**Maximum zone-centre phonon frequency without LO shift and mean nearest-neighbour distance computed for crystals of space group Pmc2_1**

What follows are calculated maximum zone-centre phonon frequency without LO shift and mean nearest-neighbour distance for 9 crystals of space group Pmc2_1. I did the calculations in UPET at the PET-OMat-S level.

```
crystal   max. phonon at Γ, no LO shift (cm⁻¹)  mean nearest-neighbour distance (Å)
GaAlP2                                     424                                 2.38
NbAl3Pt2                                   373                                 2.58
PtIrSi2                                    425                                 2.42
TiWSi2                                     436                                 2.49
MgCuO2                                     553                                 1.97
TiAl2Pt                                    353                                 2.70
Ti2SiC                                     509                                 2.19
HfTiB2                                     723                                 2.12
TaPt2Si3                                   390                                 2.48
```

I get the largest mean nearest-neighbour distance for TiAl2Pt (2.70 Å) and the smallest mean nearest-neighbour distance for MgCuO2 (1.97 Å). I see a general trend: a higher maximum zone-centre phonon frequency without LO shift usually comes with a smaller mean nearest-neighbour distance. TiWSi2 and GaAlP2 don't fit the trend. Although TiWSi2 has the higher maximum zone-centre phonon frequency without LO shift (436 cm⁻¹ versus 424 cm⁻¹), its mean nearest-neighbour distance is larger: 2.49 Å against 2.38 Å.